Calculated bulk modulus, Poisson's ratio and elastic constant C44 of crystals of space group R-3m that contain tungsten

We report the calculated bulk modulus, Poisson's ratio and elastic constant C44 of 8 crystals of space group R-3m that contain tungsten. All values come from PET-OMAD-S runs in UPET.

\begin{tabular}{lrrr}
\hline
crystal & bulk modulus (GPa) & Poisson's ratio & C44 (GPa) \\
\hline
TaWGe2 & 172.68 & 0.409 & 106 \\
Nb3W & 177.61 & 0.403 & 42 \\
RuWN2 & 340.13 & 0.388 & 106 \\
TiW4 & 249.86 & 0.335 & 93 \\
NbW4 & 264.98 & 0.328 & 104 \\
TaW6Mo & 275.70 & 0.326 & 108 \\
Nb2V2WC5 & 298.56 & 0.283 & 183 \\
TaWB2 & 260.83 & 0.266 & 185 \\
\hline
\end{tabular}

Crystals with a higher elastic constant C44 tend to have a lower Poisson's ratio. The trend does not hold for TaWGe2 and TiW4. Although the elastic constant C44 of TaWGe2 is higher (106 GPa versus 93 GPa), its Poisson's ratio, 0.409, is higher than that of TiW4, 0.335. Although TaWGe2 and TaW6Mo share almost the same elastic constant C44 (106 GPa, 108 GPa), their Poisson's ratios differ clearly, at 0.409 and 0.326. TaWB2 has the highest elastic constant C44 in the table at 185 GPa, while Nb3W has the lowest at 42 GPa.